Calculated surface energy and mean nearest-neighbour distance for films with (11-20) faces

Here are surface energy and mean nearest-neighbour distance for 8 films with (11-20) faces. All values come from PET-OMAD-S calculations run in UPET.

| crystal | crystal structure | film | surface energy (J/m²) | mean nearest-neighbour distance (Å) |
|---|---|---|---|---|
| ZrSiC2(11-20) | R3m | 6.6 Å | 1.406 | 1.92 |
| In2SbP(11-20) | R3m | 4.4 Å | 0.412 | 2.58 |
| Ti4CN3(11-20) | R-3m | 4.5 Å | 3.430 | 2.05 |
| ZrNbCN(11-20) | P3m1 | 7.8 Å | 3.047 | 2.12 |
| ZnCdSe2(11-20) | P3m1 | 4.2 Å | 0.266 | 2.42 |
| CdS(11-20) | NiAs type | 3.8 Å | 0.201 | 2.61 |
| In3SbP2(11-20) | P3m1 | 6.5 Å | 0.547 | 2.58 |
| Al3Ga2SbAs4(11-20) | R3m | 8.2 Å | 0.637 | 2.46 |

Roughly speaking, surface energy runs against mean nearest-neighbour distance: a larger mean nearest-neighbour distance mostly goes with a lower surface energy. Not every pair follows it. For In3SbP2(11-20) the mean nearest-neighbour distance is 2.58 Å and for ZnCdSe2(11-20) it is 2.42 Å, but the surface energy of In3SbP2(11-20) (0.547 J/m²) is higher than that of ZnCdSe2(11-20) (0.266 J/m²).